### Computed volume per atom, formation energy and minimum direct gap of selected crystals of space group Cmcm

This brief collects calculated values of volume per atom, formation energy and minimum direct gap for 8 crystals of space group Cmcm. All calculations were done with WC in SIESTA 5.4.2.

```
crystal  volume per atom (Å³)  formation energy (eV/atom)  minimum direct gap (eV)
Mg3VN3                 11.999                      -1.129                      0.5
Ca3VN3                 15.531                      -1.430                      1.0
CsCu2F3                16.369                      -1.556                      1.1
Ta3N5                  12.735                      -1.418                      1.4
TlGeI3                 35.579                      -0.689                      1.6
TlPbI3                 40.088                      -0.863                      1.9
TlCdI3                 35.613                      -0.808                      2.1
KAuS                   26.421                      -0.739                      2.3
```

Among these crystals, KAuS has the largest minimum direct gap (2.3 eV) and Mg3VN3 the smallest (0.5 eV). Crystals with a larger volume per atom tend to have a larger minimum direct gap as well. One exception is TlPbI3. Its volume per atom of 40.088 Å³ is larger than the 26.421 Å³ of KAuS, but its minimum direct gap, 1.9 eV, is smaller than that of KAuS, 2.3 eV.